## Computed densities of states near the Fermi level of crystals of four elements

This table gives the densities of states near the Fermi level of 10 crystals of four elements. The values come from PBE calculations run in GPAW. A prior relaxation with LDA provided the structures for these calculations. The mean atomic mass is not a result of the calculations. It follows from the formula.

| crystal | structure | mean atomic mass (u) | DOS within 0.2 eV of the Fermi level (states/eV per atom) |
|---|---|---|---|
| SrNbSO2 | P4/mmm | 49 | 0.26 |
| Cd2SnTeSe2 | I4/mmm | 105 | 0.22 |
| AlGa3AsN3 | P3m1 | 44 | 0.16 |
| HfTa2NbSi4 | Pmm2 | 93 | 0.43 |
| Sr2TiNbO6 | P4/mmm | 41 | 0.19 |
| AlGa3PN3 | P3m1 | 39 | 0.05 |
| TaNbWC3 | P3m1 | 82 | 0.39 |
| Si3GeSnC3 | P3m1 | 39 | 0.13 |
| AlGa3SbN3 | P3m1 | 50 | 0.17 |
| TaNbCrC3 | P3m1 | 60 | 0.43 |

- In most cases, the crystal with the higher density of states near the Fermi level also has the higher mean atomic mass. Some pairs break this pattern.
- Against the trend, the mean atomic mass of TaNbCrC3 is lower than that of Cd2SnTeSe2, at 60 u against 105 u. This holds although the density of states near the Fermi level of TaNbCrC3 is higher, at 0.43 states/eV per atom against 0.22 states/eV per atom.
- Consider the series AlGa3PN3 0.05 states/eV per atom, AlGa3AsN3 0.16 states/eV per atom, AlGa3SbN3 0.17 states/eV per atom. One element moves down its group, and the density of states near the Fermi level rises at every step.
- Split the table by whether the crystals contain tantalum. The 3 that do have a mean density of states near the Fermi level of 0.42 states/eV per atom. The others average 0.17 states/eV per atom.